**Computed band gaps for crystals of space group P-4m2**

Calculations with mBJ, run in VASP, provide the band gaps of the 8 crystals of space group P-4m2 below. A separate method, PBEsol, supplies the relaxed crystal structures used here. Unlike the other columns, the mean atomic mass follows directly from the formula, not from the calculations.

```
crystal    band gap (eV)  mean atomic mass (u)
Cd2TeSe             1.68                 107.8
AlBN2               4.52                  16.5
SiGeSn2C4           1.95                  48.3
ScTaO4              4.07                  48.3
GaAlN2              3.95                  31.2
Zn2TeSe             2.29                  84.3
Hg2TeSe             0.00                 151.9
Zn4Te3Se            2.36                  90.4
```

Of all entries, AlBN2 has the largest band gap (4.52 eV) and Hg2TeSe the smallest band gap (0.00 eV). The band gap and the mean atomic mass mostly run in opposite directions: a larger band gap usually comes with a lower mean atomic mass.

One exception involves Zn4Te3Se and SiGeSn2C4. The band gap of Zn4Te3Se (2.36 eV) exceeds that of SiGeSn2C4 (1.95 eV), while its mean atomic mass (90.4 u) is higher than that of SiGeSn2C4 (48.3 u). The mean band gap is 1.58 eV for the 4 crystals that contain selenium and 3.62 eV for all other entries.